### Calculated values of mean nearest-neighbour distance and minimum direct gap, films with (11-20) faces that contain oxygen

For 8 films with (11-20) faces that contain oxygen, the mean nearest-neighbour distance and minimum direct gap were calculated with PBEsol in Quantum ESPRESSO. The results are given below.

```
crystal	crystal structure	film	mean nearest-neighbour distance (Å)	minimum direct gap (eV)
MgTiO3(11-20)	R-3	7.6 Å	1.88	2.89
AlInO3(11-20)	R3c	5.2 Å	1.91	1.67
SrMoSnO6(11-20)	P312	5.3 Å	1.92	1.63
CaSb2O6(11-20)	P-31m	5.3 Å	1.96	1.88
SrCa3O4(11-20)	R-3m	5.2 Å	2.34	1.40
Mg3ZnO4(11-20)	R-3m	4.5 Å	2.03	0.71
ScAlO3(11-20)	R3c	5.1 Å	1.88	3.61
KClO3(11-20)	R3m	5.7 Å	1.74	5.66
```

The mean nearest-neighbour distance ranges from 1.74 Å for KClO3(11-20) to 2.34 Å for SrCa3O4(11-20). There is an inverse tendency: where the minimum direct gap is larger, the mean nearest-neighbour distance is usually smaller. One exception is CaSb2O6(11-20) compared with AlInO3(11-20). Its minimum direct gap of 1.88 eV exceeds the 1.67 eV of AlInO3(11-20), while its mean nearest-neighbour distance of 1.96 Å is larger than the 1.91 Å of AlInO3(11-20).